### Crystals of space group P1: calculated Debye temperature and lattice parameter b

The table lists 11 crystals of space group P1 with their Debye temperature and lattice parameter b, calculated with PBE in the unnamed code. Not all of these crystals have been made, and calculations like these cannot show whether they can be.

| crystal | elastic Debye temperature (K) | b (Å) |
|---|---|---|
| Si3GeN4O2 | 722.1 | 5.32 |
| TiSi2GeN4O2 | 591.1 | 5.51 |
| Y2Al2GaInN6 | 475.4 | 5.97 |
| Si14Ge4SnC | 512.8 | 6.67 |
| Ga2TeS2 | 220.3 | 7.15 |
| Ga7Sb3As2P2 | 305.8 | 7.19 |
| AlGa5Sb2As4 | 298.6 | 7.22 |
| Ga7Sb3As3P | 289.8 | 7.23 |
| Ga4Te5S | 177.9 | 7.34 |
| AlIn5SbAs3P2 | 254.0 | 7.46 |
| CaAlGa3O7 | 435.7 | 8.01 |

The lattice parameter b and the Debye temperature tend to move in opposite directions: a larger lattice parameter b usually means a lower Debye temperature. The tendency does not hold for CaAlGa3O7 and Ga2TeS2. Although CaAlGa3O7 has the larger lattice parameter b, 8.01 Å compared with 7.15 Å, its Debye temperature of 435.7 K is higher than the 220.3 K of Ga2TeS2. The Debye temperature ranges from 177.9 K for Ga4Te5S to 722.1 K for Si3GeN4O2. The 3 crystals that contain germanium have a mean Debye temperature of 608.7 K, the others one of 307.2 K.